## Mean nearest-neighbour distance, minimum direct gap, energy above the bulk and ionisation energy across a set of sheets that contain tellurium

For 8 sheets that contain tellurium I calculated the mean nearest-neighbour distance, minimum direct gap, energy above the bulk and ionisation energy with rev-vdW-DF2, using CP2K. The results are in the table.

| crystal | form | mean nearest-neighbour distance (Å) | minimum direct gap (eV) | energy above the bulk (J/m²) | ionisation energy (eV) |
|---|---|---|---|---|---|
| Bi2TeSe2 | single layer | 2.99 | 1.175 | 0.4 | 6.2 |
| BiSbTe3 | 3 layers | 3.12 | 0.377 | 0.4 | 5.1 |
| SnSb2Te4 | single layer | 3.10 | 0.832 | 0.4 | 5.0 |
| MoTe2 | 2 layers | 2.75 | 1.000 | 0.4 | 4.9 |
| WMoTe4 | 3 layers | 2.75 | 0.952 | 0.4 | 4.8 |
| WTe2 | 3 layers | 2.76 | 0.964 | 0.4 | 4.7 |
| AlCuSb4Te8 | single layer | 2.91 | 0.474 | 0.4 | 3.7 |
| WTeSe | 4 layers | 2.63 | 0.697 | 0.4 | 3.6 |

Of all the crystals in the table, Bi2TeSe2 came out with the highest ionisation energy, 6.2 eV, while WTeSe came out with the lowest ionisation energy, 3.6 eV. Crystals with a higher ionisation energy mostly had a larger mean nearest-neighbour distance as well. MoTe2 and AlCuSb4Te8 did not fit this. The ionisation energy of MoTe2 was higher (4.9 eV against 3.7 eV), but its mean nearest-neighbour distance was smaller, 2.75 Å against 2.91 Å.